### Crystals of space group P-3m1 that contain oxygen: elastic constant C33, density and elastic constant C11

Below are the elastic constant C33, density and elastic constant C11 of 15 crystals of space group P-3m1 that contain oxygen. The calculations used PET-OMat-S as implemented in UPET 0.3.1.

| crystal | C33 (GPa) | density (g/cm³) | C11 (GPa) |
|---|---|---|---|
| ScTiAl2O6 | 301.99 | 3.890 | 318.3 |
| MgNi2O3 | 297.44 | 5.543 | 309.0 |
| MoSe2O9 | 223.53 | 4.385 | 282.9 |
| Lu2O3 | 191.30 | 10.436 | 273.4 |
| Mg4CdCoO6 | 289.61 | 4.884 | 266.0 |
| Ba2LaAl3O9 | 289.84 | 5.927 | 265.4 |
| Mn2NiO3 | 261.92 | 5.562 | 263.1 |
| Mg4ZnCdO6 | 290.87 | 4.941 | 261.3 |
| YScMn2O6 | 246.79 | 4.618 | 232.4 |
| Gd2O3 | 164.90 | 8.320 | 225.2 |
| Ti2CdSiO6 | 184.57 | 4.698 | 198.6 |
| BaSnP2O8 | 77.83 | 4.026 | 162.4 |
| BaZrP2O8 | 69.55 | 3.703 | 150.9 |
| LaScO3 | 149.12 | 5.501 | 148.0 |
| Ba2MnCrO6 | 235.64 | 5.493 | 114.2 |

In this table the elastic constant C33 and the density show no clear relation. The density is highest for Lu2O3, at 10.436 g/cm³, and lowest for BaZrP2O8, at 3.703 g/cm³.

The calculations do not tell us if every crystal here can be made. Some of them have not been made and exist only on paper.